# Crystals that contain aluminium: formation energies

We calculated the formation energies of 10 crystals that contain aluminium. The method was PBEsol, and the program was VASP. Unlike the other columns, the mean atomic mass is not computed. It is fixed by the composition.

| crystal | mean atomic mass (u) | formation energy (eV/atom) |
|---|---|---|
| LiAlH4 (P-43m) | 6.33 | -0.0864 |
| AlB3As2N2 (Cm) | 29.66 | -0.2333 |
| GaAlP2 (I-42d) | 39.66 | -0.4865 |
| Al2In2PN3 (Cm) | 44.57 | -0.4785 |
| ScAlGaIn3N6 (Cm) | 47.51 | -0.5936 |
| AlGa3As2N2 (Fmm2) | 51.75 | -0.2650 |
| Sr6AlInN6 (P-6) | 53.68 | -0.7236 |
| Al4CuW (Cmme) | 59.22 | 0.0476 |
| Nb3Al3As8 (P-6) | 68.50 | 0.0426 |
| Y5AlAs6 (P-6m2) | 76.75 | -1.0348 |

No clear trend links the mean atomic mass to the formation energy here. The formation energy of Al4CuW is the highest in this set, at 0.0476 eV/atom. At the other end, Y5AlAs6 has a formation energy of -1.0348 eV/atom. 3 crystals in the table contain indium. Their mean formation energy is -0.5986 eV/atom. The remaining crystals average -0.2880 eV/atom.

Whether every crystal listed here can be made is not shown by these calculations. Some are known only on paper.